## Maximum zone-centre phonon frequency without LO shift and elastic constant C44 for crystals of three elements

Listed: maximum zone-centre phonon frequency without LO shift and elastic constant C44 of 7 crystals of three elements. All values were calculated with RPBE in SIESTA 5.4.2.

```
crystal,"max. phonon at Γ, no LO shift (cm⁻¹)",C44 (GPa)
Li3GaIn (R3m),360,21.42
YScN2 (P4/mmm),509,138.21
LaSc3O6 (R3),624,61.70
CdGeN2 (P3m1),740,31.88
NiPtRu2 (P4/mmm),208,166.16
ScInO3 (R32),574,60.25
In2AsP (P3m1),303,22.24
```

No tendency linking the elastic constant C44 to the maximum zone-centre phonon frequency without LO shift can be made out from these values. The elastic constant C44 of NiPtRu2, 166.16 GPa, is the highest elastic constant C44 in the table. At the other end stands Li3GaIn with 21.42 GPa. A mean elastic constant C44 of 34.64 GPa is found for the 3 crystals that contain indium, against 99.49 GPa for the rest.